Calculated surface energy and work function of films with (110) faces

This table covers 13 films with (110) faces. For each, it gives the surface energy and work function. We calculated them with PBE in VASP.

| crystal | crystal structure | film | surface energy (J/m²) | work function (eV) |
|---|---|---|---|---|
| ZnPb(110) | CsCl type | 10.4 Å | 0.30 | 3.94 |
| In4Au(110) | Ccce | 5.7 Å | 0.40 | 4.03 |
| NbAl3Pt2(110) | Pmc2_1 | 3.7 Å | 1.60 | 4.11 |
| NbN(110) | zinc blende | 11.8 Å | 0.59 | 4.27 |
| Ga2Au(110) | antifluorite | 4.4 Å | 0.64 | 4.32 |
| TiVGe4(110) | F222 | 4.3 Å | 0.93 | 4.47 |
| NiH(110) | rock salt | 10.5 Å | 1.57 | 4.47 |
| MnAlNiPd(110) | P4mm | 4.2 Å | 1.43 | 4.48 |
| AlCu3(110) | Fm-3m | 6.2 Å | 1.33 | 4.64 |
| Co2Pd(110) | I4/mmm | 7.5 Å | 1.90 | 4.76 |
| Al5NiPt2Ru2(110) | P4mm | 4.4 Å | 1.68 | 4.79 |
| ZnAgPt2(110) | P4/mmm | 6.1 Å | 1.41 | 4.91 |
| CuPt(110) | P4/mmm | 7.8 Å | 1.69 | 5.20 |

CuPt(110) has the largest work function in the table, 5.20 eV. ZnPb(110) has the smallest, 3.94 eV. There is a trend between the surface energy and the work function. Crystals with a higher surface energy mostly show a larger work function. NbAl3Pt2(110) and AlCu3(110) go against this trend. NbAl3Pt2(110) has the higher surface energy of the two, 1.60 J/m² against 1.33 J/m². Yet its work function is smaller: 4.11 eV against 4.64 eV. NiH(110) likewise goes against the tendency when set beside ZnAgPt2(110). Its surface energy of 1.57 J/m² exceeds the 1.41 J/m² of ZnAgPt2(110). However, the work function of NiH(110) is smaller: 4.47 eV, against 4.91 eV for ZnAgPt2(110). The 4 crystals that contain platinum have a mean work function of 4.75 eV. The others have a mean of 4.38 eV.